# Table of defect formation energy and density of states near the Fermi level for point defects in crystals that contain potassium

Using VASP 6.6.1 with r2SCAN, the defect formation energy and density of states near the Fermi level were computed for 7 point defects in crystals that contain potassium. The table below summarises the results.

```json
[
  {"crystal": "KSrNbPO6", "crystal structure": "F-43m", "defect": "Sr vacancy, cell of 39 atoms", "defect formation energy (eV)": 2.464, "DOS within 0.4 eV of the Fermi level (states/eV per atom)": 0.32},
  {"crystal": "KCu4Se3", "crystal structure": "P4/mmm", "defect": "N interstitial, cell of 33 atoms", "defect formation energy (eV)": 2.112, "DOS within 0.4 eV of the Fermi level (states/eV per atom)": 0.39},
  {"crystal": "KNi2Se2", "crystal structure": "I4/mmm", "defect": "K vacancy, cell of 24 atoms", "defect formation energy (eV)": 1.892, "DOS within 0.4 eV of the Fermi level (states/eV per atom)": 1.08},
  {"crystal": "KGa2In2", "crystal structure": "I4/mmm", "defect": "K-on-In antisite, cell of 25 atoms", "defect formation energy (eV)": 1.156, "DOS within 0.4 eV of the Fermi level (states/eV per atom)": 0.30},
  {"crystal": "KHg2", "crystal structure": "Imma", "defect": "Hg interstitial, cell of 25 atoms", "defect formation energy (eV)": 0.960, "DOS within 0.4 eV of the Fermi level (states/eV per atom)": 0.44},
  {"crystal": "RbKBa6", "crystal structure": "P-6m2", "defect": "Ba vacancy (site 2 of 2), cell of 23 atoms", "defect formation energy (eV)": 0.792, "DOS within 0.4 eV of the Fermi level (states/eV per atom)": 1.56},
  {"crystal": "K2AuBr4", "crystal structure": "P4/mmm", "defect": "Au vacancy, cell of 27 atoms", "defect formation energy (eV)": 0.402, "DOS within 0.4 eV of the Fermi level (states/eV per atom)": 0.23}
]
```

Of the crystals in the table, the Ba vacancy in RbKBa6 had the highest density of states near the Fermi level, at 1.56 states/eV per atom, and the Au vacancy in K2AuBr4 the lowest, at 0.23 states/eV per atom. The values did not reveal any clear connection between the density of states near the Fermi level and the defect formation energy.

All defects were treated as neutral, and their energies referred to atoms exchanged with the pure elements.